I calculated the band gap, electron affinity and ionisation energy of 15 films that contain lithium with HSE06@PBE in GPAW 26.7.0, and the results are in the table below. Before these calculations, the structures had been relaxed with PBEsol.

| crystal | crystal structure | film | band gap (eV) | electron affinity (eV) | ionisation energy (eV) |
|---|---|---|---|---|---|
| CaLi2GeO4(100) | I-42m | 10.3 Å | 5.343 | 3.0 | 8.37 |
| LiNbO3(0001) | R-3 | 14.2 Å | 5.936 | 2.0 | 7.91 |
| LiCl(110) | rock salt | 9.0 Å | 6.272 | 1.3 | 7.59 |
| LiTaO3(11-20) | R3c | 5.1 Å | 5.670 | 1.8 | 7.51 |
| LiIO3(10-10) | P6_3 | 4.7 Å | 5.887 | 1.5 | 7.36 |
| Li3AlGa2O6(010) | C2/m | 8.6 Å | 4.354 | 2.7 | 7.09 |
| LiZnPS4(100) | I-4 | 8.6 Å | 3.851 | 3.2 | 7.01 |
| Na3Li3I2Cl4(110) | P2/m | 6.9 Å | 5.022 | 1.8 | 6.81 |
| LiInO2(100) | I4_1/amd | 10.8 Å | 3.245 | 3.4 | 6.60 |
| Li2HCl(11-20) | R-3m | 15.0 Å | 4.730 | 1.5 | 6.24 |
| Li2Te(111) | antifluorite | 7.4 Å | 3.730 | 1.3 | 5.07 |
| NaLi2H3(10-10) | P-3m1 | 13.1 Å | 3.795 | 1.0 | 4.83 |
| Li4NCl(11-20) | R-3m | 7.2 Å | 2.487 | 1.8 | 4.30 |
| Li3Sb(110) | Fm-3m | 11.5 Å | 1.397 | 2.9 | 4.27 |
| CaLiP(10-10) | P-62m | 18.0 Å | 1.617 | 1.7 | 3.30 |

As a rule, a higher ionisation energy goes with a larger band gap in this table, with some exceptions. CaLi2GeO4(100) and LiCl(110) go against this. The ionisation energy of CaLi2GeO4(100) is higher (8.37 eV against 7.59 eV), but its band gap is smaller than that of LiCl(110) (5.343 eV against 6.272 eV). On average, the band gap is 5.072 eV for the 6 crystals that contain oxygen and 3.656 eV for the remaining ones. The smallest band gap belongs to Li3Sb(110), at 1.397 eV. The largest belongs to LiCl(110), at 6.272 eV.